The following table contains calculated values of minimum direct gaps for 19 crystals that contain germanium. The calculations were carried out in VASP with r2SCAN+rVV10. The crystal structures used here had been relaxed beforehand with a different method, PBE. No calculation is needed for the mean atomic mass, since it follows from the formula of each crystal.

```
crystal     structure  minimum direct gap (eV)  mean atomic mass (u)
SiGe5            P3m1                    0.417                 65.21
GeSn3O8          Cmmm                    1.155                 46.40
Hf2SiGeO8        Cmm2                    3.171                 48.81
K2Hg3Ge2S8         C2                    2.362                 72.11
Li4SiGeS6          Cm                    2.829                 26.74
TiGe2O6            C2                    4.612                 32.12
Zr3Ge3N8           R3                    1.567                 43.12
SiGeN2O            Cc                    4.082                 28.95
GeSnTeSe          R3m                    0.524                 99.48
SiGe3          P6_3mc                    0.372                 61.49
SiGe5N8          R-3m                    2.514                 35.95
Zr2SiGeO8        Cmm2                    2.974                 34.26
GeC          wurtzite                    3.121                 42.32
ZrTi2GeO8         P-1                    1.812                 32.30
SiGeSn2O8        Cmm2                    1.762                 38.84
Ge5SnN8         F-43m                    1.847                 42.42
ZrGeO4          I-4m2                    3.662                 37.98
Si5GeN8          R-3m                    2.872                 23.22
SiGe             P3m1                    0.832                 50.36
```

The largest minimum direct gap in the table is found for TiGe2O6 (4.612 eV), and the smallest minimum direct gap for SiGe3 (0.372 eV). In general, the minimum direct gap tends to be smaller where the mean atomic mass is higher. This is a tendency, not a strict rule. An exception to this tendency is formed by Hf2SiGeO8 and ZrTi2GeO8. The mean atomic mass of Hf2SiGeO8 is higher (48.81 u against 32.30 u), yet its minimum direct gap (3.171 eV) is larger than that of ZrTi2GeO8 (1.812 eV). Another exception is seen when K2Hg3Ge2S8 is compared with GeSn3O8. Although the mean atomic mass of K2Hg3Ge2S8 is higher (72.11 u versus 46.40 u), the minimum direct gap of K2Hg3Ge2S8 is larger, with 2.362 eV against 1.155 eV. When the mean minimum direct gap is taken separately, 1.322 eV is obtained for the 4 crystals that contain tin and 2.480 eV for the others. TiGe2O6 and ZrTi2GeO8 have nearly the same mean atomic mass, 32.12 u and 32.30 u, but clearly different values of minimum direct gap: 4.612 eV for TiGe2O6 and 1.812 eV for ZrTi2GeO8. Calculations like these are not able to show that every one of these crystals can be made. A number of them exist only on paper.